# Calculated bulk moduli of crystals that contain lithium

The table lists the bulk moduli of 9 crystals that contain lithium, calculated with r2SCAN in the unnamed plane-wave code. No calculation is needed for the mean atomic mass, which follows from the composition given by the formula.

| crystal | bulk modulus (GPa) | mean atomic mass (u) |
|---|---|---|
| LiNbO3 (R-3c) | 159 | 30 |
| LiI (rock salt) | 22 | 67 |
| Li2Te (antifluorite) | 28 | 47 |
| LiGeN (P6_3mc) | 74 | 31 |
| Li2O (antifluorite) | 87 | 10 |
| LiInTe2 (chalcopyrite) | 26 | 94 |
| Li2O2 (P6_3/mmc) | 81 | 11 |
| Li2Se (antifluorite) | 35 | 31 |
| LiAlO2 (R-3m) | 150 | 16 |

The highest bulk modulus in the table belongs to LiNbO3 (159 GPa), the lowest bulk modulus to LiI (22 GPa). A higher mean atomic mass is, for most entries, accompanied by a lower bulk modulus. One exception concerns LiNbO3 and Li2O. The mean atomic mass is higher for LiNbO3 (30 u) than for Li2O (10 u), whereas the bulk modulus is higher for LiNbO3 (159 GPa) than for Li2O (87 GPa).